Calculations with SCAN in GPAW provided the formation energy, volume per atom, density and band gap for the 11 crystals that contain arsenic in the following table.

| crystal | structure | formation energy (eV/atom) | volume per atom (Å³) | density (g/cm³) | band gap (eV) |
|---|---|---|---|---|---|
| Li3As | P6_3/mmc | -0.7981 | 16.03 | 2.48 | 1.03 |
| TaAs | I4_1md | -0.5779 | 17.00 | 12.50 | 0.00 |
| Al2Ga2As3P | P-4m2 | -0.5242 | 22.21 | 4.20 | 1.54 |
| AlGa5As4P2 | Pmm2 | -0.4332 | 22.02 | 4.63 | 1.44 |
| GaAs | wurtzite | -0.3701 | 22.82 | 5.26 | 0.74 |
| AlGa3SbAs3 | P3m1 | -0.3063 | 24.33 | 4.97 | 0.00 |
| Be2SiGeAs4 | I-4 | -0.2681 | 19.31 | 4.50 | 0.83 |
| In2SbAs | P3m1 | -0.2252 | 31.26 | 5.66 | 0.00 |
| CuAsS2 | P3m1 | -0.1968 | 18.09 | 4.65 | 0.66 |
| WAs | I4_1md | 0.2218 | 15.85 | 13.56 | 0.00 |
| GaAs | P4/mmm | 0.2691 | 19.38 | 6.20 | 0.00 |

Across the table, band gap and density tend to move in opposite directions: where the band gap is larger, the density is mostly lower. This does not hold for Al2Ga2As3P and Li3As. The band gap of Al2Ga2As3P is larger (1.54 eV against 1.03 eV), while its density is higher (4.20 g/cm³ against 2.48 g/cm³). Averaged over the 3 crystals that contain aluminium, the band gap is 0.99 eV, compared with 0.41 eV for the rest.